Here are 6 crystals of four elements. The effective hole mass and volume per atom in each row come from LDA calculations run in SIESTA 5.4.2.

| crystal | structure | hole mass (mₑ) | volume per atom (Å³) |
|---|---|---|---|
| Cd2PbTe2Se | Imm2 | 0.60 | 34.852 |
| Bi3SbBr4O4 | I4mm | 2.86 | 19.561 |
| Mo4TeSe4S3 | Pm | 1.07 | 19.475 |
| Li2CuPS4 | I-4 | 1.03 | 17.740 |
| Ba2ZrTiO6 | Fm-3m | 1.13 | 13.242 |
| SrZrAl2O6 | I-42m | 0.97 | 9.840 |

Between the volume per atom and the effective hole mass there is no clear pattern here. Same volume per atom within a small margin, 19.561 Å³ for Bi3SbBr4O4 and 19.475 Å³ for Mo4TeSe4S3, but a clear gap in effective hole mass: 2.86 mₑ and 1.07 mₑ. The effective hole mass ranges from 0.60 mₑ for Cd2PbTe2Se up to 2.86 mₑ for Bi3SbBr4O4. Of the crystals here, 3 contain oxygen. The effective hole mass averages 1.65 mₑ among them and 0.90 mₑ among the rest.